## Table of crystals of four elements with their band gaps

For 13 crystals of four elements, the table gives band gaps. Everything in it was computed with HSE03 in VASP. Before these calculations, the structures had been relaxed with r2SCAN, which is another method. The mean atomic mass is taken from the formula, not from any of the calculations.

| crystal | structure | band gap (eV) | mean atomic mass (u) |
|---|---|---|---|
| ZrHfW2S8 | C2/m | 0.000 | 74 |
| AlGa2InAs4 | Cm | 0.853 | 73 |
| Al2Ga2SbAs3 | Pmm2 | 1.032 | 67 |
| Al3Ga2Sb4As | Imm2 | 1.061 | 78 |
| GaCuW2O8 | C2/c | 1.423 | 52 |
| BaSc2ZrO6 | P4/mmm | 2.219 | 41 |
| K2TaNbO6 | P4mm | 2.651 | 45 |
| BaCaSn2O6 | Amm2 | 2.653 | 51 |
| ZrHfTi2O8 | Imm2 | 3.620 | 41 |
| Cs4Ni3HgF12 | R-3m | 3.985 | 57 |
| KScZr2O6 | Amm2 | 4.825 | 36 |
| KScHf2O6 | Amm2 | 4.910 | 54 |
| BaCa3Zr4O12 | P-42m | 5.038 | 41 |

Broadly, the crystals with a larger band gap are the ones with a lower mean atomic mass, though there are exceptions. One exception is KScHf2O6 compared with BaSc2ZrO6: the band gap of KScHf2O6 is larger (4.910 eV against 2.219 eV), but its mean atomic mass is higher, at 54 u against 41 u. A similar band gap doesn't mean a similar mean atomic mass here. KScZr2O6 and KScHf2O6 have 4.825 eV and 4.910 eV, but 36 u and 54 u.